## Table of density, formation energy and mean nearest-neighbour distance for crystals that contain lanthanum

For 12 crystals that contain lanthanum I calculated the density, formation energy and mean nearest-neighbour distance with PBEsol, using VASP. The results are in the table below. The mean atomic mass needs no calculation and follows directly from each formula.

<table>
<tr><th>crystal</th><th>density (g/cm³)</th><th>formation energy (eV/atom)</th><th>mean atomic mass (u)</th><th>mean nearest-neighbour distance (Å)</th></tr>
<tr><td>La3Al2FeO9 (P4/mmm)</td><td>6.87</td><td>−3.1216</td><td>44.70</td><td>2.041</td></tr>
<tr><td>LaCoNi4 (Cmmm)</td><td>8.73</td><td>−0.2026</td><td>72.10</td><td>2.479</td></tr>
<tr><td>NaLaTiO4 (I4mm)</td><td>5.10</td><td>−3.0539</td><td>39.11</td><td>2.057</td></tr>
<tr><td>LaAlAu2O4 (C2/m)</td><td>8.80</td><td>−1.9330</td><td>77.98</td><td>1.995</td></tr>
<tr><td>La2ScVO6 (P4/mmm)</td><td>6.34</td><td>−3.2145</td><td>46.97</td><td>2.113</td></tr>
<tr><td>LaRu3SiGe (P6_3/mmc)</td><td>8.97</td><td>−0.5323</td><td>90.47</td><td>2.585</td></tr>
<tr><td>LaScGaN3 (I4mm)</td><td>6.12</td><td>−1.0469</td><td>49.27</td><td>2.114</td></tr>
<tr><td>Ca2LaTaN4 (I-4m2)</td><td>6.73</td><td>−1.2500</td><td>57.01</td><td>2.248</td></tr>
<tr><td>La6AlSb (P4/mmm)</td><td>6.92</td><td>−0.4256</td><td>122.78</td><td>3.458</td></tr>
<tr><td>LaInCu2Te2O2 (P4mm)</td><td>7.27</td><td>−1.2365</td><td>83.50</td><td>2.442</td></tr>
<tr><td>La2ZnAu4Ge (R-3m)</td><td>11.70</td><td>−0.5621</td><td>150.46</td><td>2.838</td></tr>
<tr><td>LaSc2SbO6 (R32)</td><td>5.76</td><td>−2.9525</td><td>44.66</td><td>2.119</td></tr>
</table>

On the whole, formation energy rises with mean nearest-neighbour distance in this table, with some exceptions. La2ScVO6 does not fit the trend. Compared with LaAlAu2O4, its mean nearest-neighbour distance is larger (2.113 Å against 1.995 Å), while its formation energy is lower (−3.2145 eV/atom against −1.9330 eV/atom). Ca2LaTaN4 and LaScGaN3 likewise do not fit. Of the two, Ca2LaTaN4 has the larger mean nearest-neighbour distance, 2.248 Å as opposed to 2.114 Å, yet I get a formation energy of −1.2500 eV/atom for Ca2LaTaN4, which is lower than the −1.0469 eV/atom of LaScGaN3. The largest mean nearest-neighbour distance in the table belongs to La6AlSb (3.458 Å), the smallest to LaAlAu2O4 (1.995 Å).